Films with (110) faces: minimum direct gap, electron affinity and ionisation energy

Listed here are 8 films with (110) faces, each with its minimum direct gap, electron affinity and ionisation energy as calculated in VASP at the LDA level. The geometries were taken from an earlier relaxation with PBE.

```
crystal      crystal structure                    film  minimum direct gap (eV)  electron affinity (eV)  ionisation energy (eV)
BP(110)                      –  11 Å, P at the surface                      1.0                    5.58                   5.737
GaN(110)           zinc blende                   4.8 Å                      1.6                    4.76                   5.869
ZnSe2(110)                Pa-3                   9.0 Å                      0.8                    4.69                   5.436
GaP(110)           zinc blende                   7.8 Å                      1.7                    4.38                   5.553
GaAs(110)          zinc blende                   4.1 Å                      1.6                    4.06                   5.445
MgTe(110)          zinc blende                  16.1 Å                      2.3                    3.72                   5.998
HfSiO4(110)              F-43m                   5.9 Å                      4.4                    3.64                   8.032
SiC(110)           zinc blende        12.4 Å, H-capped                      1.8                    3.45                   5.205
```

The largest electron affinity in the table belongs to BP(110) (5.58 eV), and the smallest to SiC(110) (3.45 eV). On the whole, the electron affinity runs against the minimum direct gap: where the minimum direct gap is larger, the electron affinity tends to be smaller. One exception to this is BP(110), which has a larger minimum direct gap than ZnSe2(110) (1.0 eV against 0.8 eV), yet its electron affinity of 5.58 eV is larger than the 4.69 eV of ZnSe2(110).